Calculated gap between filled and empty levels, outward shift of the neighbours and defect formation energy for point defects in crystals that contain silicon

Using PBE in the unnamed code, we computed the gap between filled and empty levels, outward shift of the neighbours and defect formation energy of 6 point defects in crystals that contain silicon. The table summarizes these results.

| crystal | crystal structure | defect | gap between filled and empty levels (eV) | mean outward shift of neighbours (Å) | defect formation energy (eV) |
|---|---|---|---|---|---|
| Si3Ge2 | Imm2 | Ge vacancy (site 4 of 4), cell of 29 atoms | 0.000 | −0.2 | 3.03 |
| SiGe3 | Cm | Ge vacancy (site 3 of 9), cell of 35 atoms | 0.000 | −0.2 | 2.86 |
| SiGe | Cm | Ge-on-Si antisite (site 6 of 6), cell of 48 atoms | 0.517 | 0.0 | 0.06 |
| Li4SiO4 | P-1 | Li vacancy (site 1 of 4), cell of 53 atoms | 0.000 | 0.2 | 4.63 |
| SiC | R3m | Si vacancy (site 3 of 5), cell of 39 atoms | 0.363 | 0.3 | 6.29 |
| AlCuSiSe4 | I-4 | Se-on-Si antisite, cell of 35 atoms | 0.929 | 0.3 | 2.39 |

In most cases, the crystals with a larger outward shift of the neighbours also have a larger gap between filled and empty levels. Compare the Li vacancy in Li4SiO4 with the Ge-on-Si antisite in SiGe. The outward shift of the neighbours is larger for the Li vacancy in Li4SiO4 (0.2 Å against 0.0 Å). The gap between filled and empty levels is smaller for the Li vacancy in Li4SiO4 (0.000 eV against 0.517 eV). The defects are neutral. Their energies refer to atoms exchanged with the pure elements.